**Computed distance to the site's neighbours and change in volume per atom of point defects in crystals that contain sulfur**

Here we look at 15 point defects in crystals that contain sulfur. For each one the table gives distance to the site's neighbours and change in volume per atom, calculated with PET-OMat-S+D3(BJ) using UPET 0.3.1.

```
crystal    crystal structure                      defect  mean distance to neighbours (Å)  change in volume (%)
ZrHfSe2S2              P-3m1  Cl-doped, cell of 24 atoms                             2.69                −0.218
Ga4TeSe2S                R3m  Bi-doped, cell of 32 atoms                             2.69                 2.599
MoSeS                  P-6m2                       25% P                             2.43                −1.274
Bi2Te2S                 R-3m                    14.3% Si                             2.92                −0.977
Sn4SeS7                   Pm  Sb-doped, cell of 24 atoms                             2.66                 0.132
WMoSe3S                 P3m1   I-doped, cell of 24 atoms                             2.75                 1.917
SiS2               CdI2 type                    2.08% Se                             2.43                 1.134
MgZn2CdS4               P3m1                     6.25% P                             2.41                 0.259
AgGaS2                 I-42d                    6.25% In                             2.46                 0.832
ZnS                 wurtzite                    5.56% Te                             2.56                 2.255
HfSeS                   P3m1  Ta-doped, cell of 27 atoms                             2.54                −2.098
AlAgS2                  P3m1                     5.56% P                             2.47                 0.496
ZnCd2S3                 P3m1  Al-doped, cell of 24 atoms                             2.32                 0.450
Zn2In2S5                 R3m  Cd-doped, cell of 36 atoms                             2.51                 1.121
Be3HgS4                   Cm                    8.33% Ga                             2.30                 1.701
```

For the change in volume per atom, the two ends of the range are Bi-doped Ga4TeSe2S and Ta-doped HfSeS. Bi-doped Ga4TeSe2S sits at the top with 2.599 %, and Ta-doped HfSeS sits at the bottom with −2.098 %. The distance to the site's neighbours does not follow the change in volume per atom in any obvious way. Neither one rises or falls with the other across the table.